Minimum direct gap and surface energy for a set of films that contain bromine

The data set covers 19 films that contain bromine. For each of them the table gives the minimum direct gap and surface energy, calculated with PBEsol in VASP.

```
crystal,crystal structure,film,minimum direct gap (eV),surface energy (J/m²)
Na3BrCl2(110),I4/mmm,8.6 Å,4.72,0.15
Na2BrCl(110),P4/mmm,11.5 Å,4.59,0.14
Cs2NaBr3(11-20),P-3m1,4.7 Å,4.14,0.13
Cs5Br4Cl(100),I4/m,22.6 Å,4.07,0.13
Na3LiAgBr2Cl3(100),Imm2,4.0 Å,3.72,0.20
Mg3Br4F2(100),I4/mmm,15.4 Å,3.47,0.15
CsPbBr3(010),Pnma,9.1 Å,3.17,0.18
RbInBr4(010),P2_1/c,7.2 Å,2.62,0.03
NaAgBrCl(11-20),R3m,8.1 Å,2.36,0.25
Li2Ag2BrCl3(11-20),R3m,9.5 Å,2.31,0.24
Tl2BrCl(11-20),R-3m,6.8 Å,1.83,0.22
Cs2TiBr2Cl4(110),Imm2,18.0 Å,1.76,0.07
Cs2SnBr6(111),Fm-3m,18.7 Å,1.43,0.07
CuAgBr2(11-20),R3m,4.1 Å,1.39,0.10
InBr(010),Cmcm,18.1 Å,1.29,0.12
Ca2BrN(11-20),R-3m,3.7 Å,1.15,0.64
AgBi2S3Br(010),P2_1/m,8.0 Å,0.84,0.37
In2PBr(100),Pmn2_1,4.1 Å,0.81,0.14
Zn6As3BrCl2(10-10),P31m,12.3 Å,0.63,0.13
```

Knowing the minimum direct gap of a crystal in this table tells little about its surface energy. In this table Na3BrCl2(110) reaches the largest minimum direct gap, 4.72 eV, while Zn6As3BrCl2(10-10) has the smallest minimum direct gap, 0.63 eV. Averaged over the 5 crystals that contain sodium, the minimum direct gap is 3.91 eV. For the rest it is 1.91 eV.